**Values of distance to the site's neighbours and density of states near the Fermi level in point defects in crystals that contain nickel**

Calculations with r2SCAN, run in VASP, provide the distance to the site's neighbours and density of states near the Fermi level of the 14 point defects in crystals that contain nickel below.

```
crystal    crystal structure                      defect  mean distance to neighbours (Å)  DOS within 0.4 eV of the Fermi level (states/eV per atom)
Co2NiCu                 Pmm2                      25% Pt                             2.54                                                       0.88
Co2NiSi6               P-3m1  Ge-doped, cell of 36 atoms                             2.35                                                       0.24
Ni3Si             Cu3Au type  Pt-doped, cell of 32 atoms                             2.53                                                       0.59
Ni4Si3Ge                Amm2                    8.33% Al                             2.42                                                       0.26
NiSbS                  P2_13                      25% Pb                             2.65                                                       0.45
Al2NiPt               I4/mmm  Au-doped, cell of 32 atoms                             2.80                                                       0.38
Fe3Ni5Pt4               Pmmm                    12.5% Zn                             2.61                                                       0.62
YNi2Si2               I4/mmm  Ag-doped, cell of 25 atoms                             2.46                                                       0.52
ZrNi3               P6_3/mmc                      25% Hf                             2.65                                                       0.33
NiCu                  P4/mmm  Pd-doped, cell of 32 atoms                             2.55                                                       1.39
Ti3NiS6                  R-3                    16.7% Pt                             2.45                                                       0.50
Ni3Ge             Cu3Au type                      25% Ga                             2.50                                                       0.79
Mn2Ni5Pt              P4/mmm                      10% Cu                             2.54                                                       0.63
NiAsSe                 P2_13   P-doped, cell of 24 atoms                             2.33                                                       0.48
```

Of all entries, Pd-doped NiCu has the highest density of states near the Fermi level (1.39 states/eV per atom) and Ge-doped Co2NiSi6 the lowest density of states near the Fermi level (0.24 states/eV per atom). The table reveals no clear link between the distance to the site's neighbours and the density of states near the Fermi level.